# Density, formation energy and mean nearest-neighbour distance of crystals of space group Pmn2_1

A table of 12 crystals of space group Pmn2_1 is given below, with the density, formation energy and mean nearest-neighbour distance of each. These quantities were computed with PET-MAD-S 1.6, and UPET was used for the calculations.

```
crystal       density (g/cm³)  formation energy (eV/atom)  mean nearest-neighbour distance (Å)
Mg2GaAgSe2S2             3.90                     -1.0825                               2.3910
SrMgF4                   4.19                     -3.9106                               2.1218
Sr2LiInSb2               4.84                     -0.8854                               3.0470
YNbSi2                   5.47                     -0.7275                               2.5774
ZnHgS2                   6.07                     -0.6026                               2.3871
Nb2VN3                   7.59                     -1.3317                               2.1506
ScTaB2                   8.58                     -0.7777                               2.1313
Pd2GeSn                  9.42                     -0.4485                               2.5824
Ag2PdSn                 10.33                     -0.1496                               2.8464
PdPtSiGe                10.72                     -0.5267                               2.4723
PdPtGe2                 11.39                     -0.4579                               2.4917
Pt2SiGe                 12.90                     -0.5746                               2.4640
```

The lowest formation energy in this set, -3.9106 eV/atom, belongs to SrMgF4, and the highest formation energy, -0.1496 eV/atom, belongs to Ag2PdSn. A higher formation energy mostly goes with a higher density in this table, but not in every case. An exception to this tendency is formed by Pd2GeSn and Pt2SiGe. The formation energy of Pd2GeSn is higher (-0.4485 eV/atom against -0.5746 eV/atom), yet its density (9.42 g/cm³) is lower than that of Pt2SiGe (12.90 g/cm³).

Calculations like these are not able to show that every one of these crystals can be made. A number of them exist only on paper.